**Calculated volume per atom and density of crystals with the fcc structure**

The table below lists the volume per atom and density of 10 crystals with the fcc structure, all calculated at the BLYP level with VASP.

| crystal | volume per atom (Å³) | density (g/cm³) |
|---|---|---|
| Na | 37.42 | 1.02 |
| Ca | 42.55 | 1.56 |
| Sn | 30.88 | 6.38 |
| Re | 15.67 | 19.73 |
| Sr | 56.32 | 2.58 |
| Ni | 11.42 | 8.53 |
| Ba | 67.92 | 3.36 |
| Mn | 11.13 | 8.20 |
| Cr | 12.27 | 7.04 |
| Se | 22.98 | 5.71 |

- No crystal in the table exceeds Ba in volume per atom (67.92 Å³), and none falls below Mn (11.13 Å³).
- There is a general tendency for the density to be lower in those crystals whose volume per atom is larger.
- Compare Ba with Na. With 67.92 Å³ against 37.42 Å³, Ba has a larger volume per atom, yet its density of 3.36 g/cm³ is higher than the 1.02 g/cm³ of Na.
- The atoms of Ba are heavier on average than those of Na, at 137.3 u against 23.0 u. That is why Ba is the denser of the two, even though its volume per atom is larger.
- Likewise, Re has a larger volume per atom than Mn (15.67 Å³ and 11.13 Å³ respectively), but the density of Re, at 19.73 g/cm³, is higher than that of Mn, at 8.20 g/cm³.
- Why should Re be denser than Mn when each of its atoms takes up more space? The answer is the mean atomic mass, 186.2 u for Re as against 54.9 u, which more than offsets the larger volume.

It is usual for BLYP to give slightly too large a volume, and therefore slightly too low a density.